The table lists density of states near the Fermi level and density for 9 crystals that contain lead. All values were calculated with r2SCAN in VASP.

<table>
<tr><th>crystal</th><th>structure</th><th>DOS within 0.2 eV of the Fermi level (states/eV per atom)</th><th>density (g/cm³)</th></tr>
<tr><td>K2PbIF6</td><td>Fm-3m</td><td>0.9</td><td>3.607</td></tr>
<tr><td>In3Pb2Se2</td><td>R-3m</td><td>0.6</td><td>7.792</td></tr>
<tr><td>LaNbAlPbO6</td><td>F-43m</td><td>0.5</td><td>7.729</td></tr>
<tr><td>MoPbS4</td><td>Cmmm</td><td>0.4</td><td>5.115</td></tr>
<tr><td>VPbS2</td><td>P6_3/mmc</td><td>0.4</td><td>6.628</td></tr>
<tr><td>ThCoPb</td><td>P-62m</td><td>0.3</td><td>12.569</td></tr>
<tr><td>CuAgHgPbS4</td><td>I-4</td><td>0.2</td><td>6.178</td></tr>
<tr><td>PbH2</td><td>rutile</td><td>0.1</td><td>7.154</td></tr>
<tr><td>GeSn2Pb</td><td>P-4m2</td><td>0.1</td><td>6.417</td></tr>
</table>

For density, ThCoPb leads with 12.569 g/cm³. K2PbIF6 comes last with 3.607 g/cm³. No clear trend links the density of states near the Fermi level to the density here.